18 crystals of four elements, each with its density of states near the Fermi level and net spin moment per atom. The numbers come from my PBE calculations in VASP. The structures were relaxed beforehand with LDA. Not all of these crystals are known to be makeable. Some are only hypothetical, and calculations like these do not settle the question.

```json
[
  {"crystal": "YV2CoH6 (Amm2)", "DOS within 0.2 eV of the Fermi level (states/eV per atom)": 0.360, "net moment per atom (μB)": 0.075},
  {"crystal": "Ba2TaRuO6 (P4/mmm)", "DOS within 0.2 eV of the Fermi level (states/eV per atom)": 0.283, "net moment per atom (μB)": 0.104},
  {"crystal": "La2Fe3AuSi4 (P-4m2)", "DOS within 0.2 eV of the Fermi level (states/eV per atom)": 0.696, "net moment per atom (μB)": 0.117},
  {"crystal": "SrCaVO4 (I4mm)", "DOS within 0.2 eV of the Fermi level (states/eV per atom)": 0.298, "net moment per atom (μB)": 0.117},
  {"crystal": "CaVPbO4 (I4mm)", "DOS within 0.2 eV of the Fermi level (states/eV per atom)": 0.276, "net moment per atom (μB)": 0.121},
  {"crystal": "Sr2HfFeO6 (Fm-3m)", "DOS within 0.2 eV of the Fermi level (states/eV per atom)": 0.341, "net moment per atom (μB)": 0.200},
  {"crystal": "La2Co3AuSi4 (P-4m2)", "DOS within 0.2 eV of the Fermi level (states/eV per atom)": 0.650, "net moment per atom (μB)": 0.223},
  {"crystal": "YFe2CoH6 (Amm2)", "DOS within 0.2 eV of the Fermi level (states/eV per atom)": 0.609, "net moment per atom (μB)": 0.290},
  {"crystal": "CoNiPt2Si2 (R-3m)", "DOS within 0.2 eV of the Fermi level (states/eV per atom)": 0.683, "net moment per atom (μB)": 0.303},
  {"crystal": "TaNbCrC3 (I4mm)", "DOS within 0.2 eV of the Fermi level (states/eV per atom)": 0.386, "net moment per atom (μB)": 0.306},
  {"crystal": "BaSrRu2O6 (Imm2)", "DOS within 0.2 eV of the Fermi level (states/eV per atom)": 0.445, "net moment per atom (μB)": 0.351},
  {"crystal": "FeNiPt2Si2 (R-3m)", "DOS within 0.2 eV of the Fermi level (states/eV per atom)": 0.519, "net moment per atom (μB)": 0.520},
  {"crystal": "Mn2FeCoB4 (Pm)", "DOS within 0.2 eV of the Fermi level (states/eV per atom)": 0.518, "net moment per atom (μB)": 0.586},
  {"crystal": "La2Mn3AuSi4 (P-4m2)", "DOS within 0.2 eV of the Fermi level (states/eV per atom)": 0.697, "net moment per atom (μB)": 0.640},
  {"crystal": "Fe3NiPtRu (P3m1)", "DOS within 0.2 eV of the Fermi level (states/eV per atom)": 1.155, "net moment per atom (μB)": 1.185},
  {"crystal": "Fe3NiPdPt (P3m1)", "DOS within 0.2 eV of the Fermi level (states/eV per atom)": 0.567, "net moment per atom (μB)": 1.593},
  {"crystal": "MnFe3NiPt (P3m1)", "DOS within 0.2 eV of the Fermi level (states/eV per atom)": 1.087, "net moment per atom (μB)": 1.654},
  {"crystal": "Fe3CoNiPt (P3m1)", "DOS within 0.2 eV of the Fermi level (states/eV per atom)": 0.867, "net moment per atom (μB)": 1.715}
]
```

- The density of states near the Fermi level and the net spin moment per atom tend to rise together in this table.
- One exception: La2Fe3AuSi4 has a higher density of states near the Fermi level than BaSrRu2O6, 0.696 states/eV per atom against 0.445 states/eV per atom, but its net spin moment per atom is smaller, 0.117 μB against 0.351 μB.
- YV2CoH6 and CaVPbO4 break the tendency too. YV2CoH6 has the higher density of states near the Fermi level (0.360 states/eV per atom against 0.276 states/eV per atom), yet its net spin moment per atom is smaller (0.075 μB against 0.121 μB).
- The density of states near the Fermi level is highest for Fe3NiPtRu, with 1.155 states/eV per atom, and lowest for CaVPbO4, with 0.276 states/eV per atom.